**Band gaps of crystals of space group Cm**

I calculated the band gaps of 16 crystals of space group Cm with SCAN in VASP, and the table below lists the results. Before these runs, the structures were relaxed with PBEsol. The mean atomic mass is fixed by the formula, so it is not part of the calculated results. Whether every crystal here can be made is not something these calculations show. Some are only on paper.

```
crystal      band gap (eV)  mean atomic mass (u)
Ga5In2Sb5P2          0.000                    89
AlIn3As2P2           0.990                    73
Ge3Sn                0.000                    84
GaAlN2               3.394                    31
GaAlSb2              0.770                    85
TiTa5Si3C3           0.000                    89
Al2In4As5P           0.775                    77
HfCdO3               2.618                    68
Al4GaAs5             1.547                    55
CdSiO3               1.220                    38
Cd4HgTe5             0.574                   129
Bi3SbTe5Se           0.179                   147
Ba2SrTi3O9           2.494                    43
Zn4TeSe3             1.322                    78
AlGa2In2As5          0.499                    77
Ga3InSb2N2           0.000                    74
```

As a rough rule, a larger band gap comes with a lower mean atomic mass in these crystals. GaAlSb2 and Ga3InSb2N2 do not fit the trend: band gap 0.770 eV against 0.000 eV, yet mean atomic mass 85 u against 74 u, so the mean atomic mass of GaAlSb2 is higher. The same kind of break shows up for Cd4HgTe5 and Ge3Sn. With 0.574 eV, Cd4HgTe5 has a larger band gap than Ge3Sn with 0.000 eV, but Cd4HgTe5 ends up with the higher mean atomic mass, 129 u versus 84 u. Averaged over the 3 crystals that contain oxygen, the band gap is 2.111 eV. For the rest it is 0.773 eV.